# Calculated density of states near the Fermi level and surface energy of films that contain gold

So far, 7 films that contain gold have been calculated with PBEsol in VASP, and their density of states near the Fermi level and surface energy are listed in the table.

```
crystal	crystal structure	film	DOS within 0.2 eV of the Fermi level (states/eV per atom)	surface energy (J/m²)
Mn2Au5(100)	C2/m	13.5 Å	0.40	1.48
Cu5Au2(100)	C2/m	13.1 Å	0.30	1.46
Li2Mg4CoAu(11-20)	R-3m	11.3 Å	0.56	1.01
InCu2Au2Sn(100)	I4mm	4.0 Å	0.45	1.01
Cu2AuSn3(100)	C2/m	10.9 Å	0.43	0.85
LaAu2(10-11)	P6/mmm	8.1 Å	0.75	0.83
AuRhPb4(100)	I422	7.0 Å	0.52	0.51
```

As a rule, a higher surface energy goes along with a lower density of states near the Fermi level in this table. Against this trend, Li2Mg4CoAu(11-20) has a higher surface energy than Cu2AuSn3(100) (1.01 J/m² and 0.85 J/m²), but its density of states near the Fermi level of 0.56 states/eV per atom is higher than the 0.43 states/eV per atom of Cu2AuSn3(100). Taking the 3 crystals that contain copper separately, their mean density of states near the Fermi level is 0.39 states/eV per atom, and that of the others 0.56 states/eV per atom.